Calculated mean nearest-neighbour distance, work function and surface energy of films with (010) faces

The mean nearest-neighbour distance, work function and surface energy shown here for 9 films with (010) faces are calculated values. VASP was used, with LDA as the method.

| crystal | crystal structure | film | mean nearest-neighbour distance (Å) | work function (eV) | surface energy (J/m²) |
|---|---|---|---|---|---|
| InSb(010) | Pmmn | 14.6 Å | 2.97 | 4.554 | 0.5 |
| NbW(010) | Cmmm | 6.7 Å | 2.72 | 4.930 | 3.1 |
| TaMo4(010) | Fmmm | 6.7 Å | 2.67 | 4.987 | 3.2 |
| NbWMo(010) | Fmm2 | 4.5 Å | 2.58 | 4.765 | 3.1 |
| TiTaSi4(010) | P2_1/m | 3.6 Å | 2.44 | 4.596 | 1.9 |
| TiVCo2Si2(010) | P2_1/m | 3.6 Å | 2.27 | 4.799 | 2.8 |
| CoNiSiGe(010) | Pmc2_1 | 17.2 Å | 2.25 | 4.674 | 2.5 |
| PdS2(010) | Pbca | 8.4 Å | 2.14 | 5.157 | 0.8 |
| Ta2VCN2(010) | Amm2 | 4.5 Å | 1.90 | 4.386 | 3.8 |

Among the listed crystals, the work function is largest for PdS2(010), at 5.157 eV, and smallest for Ta2VCN2(010), at 4.386 eV. Between work function and mean nearest-neighbour distance, no clear connection can be made out for these crystals.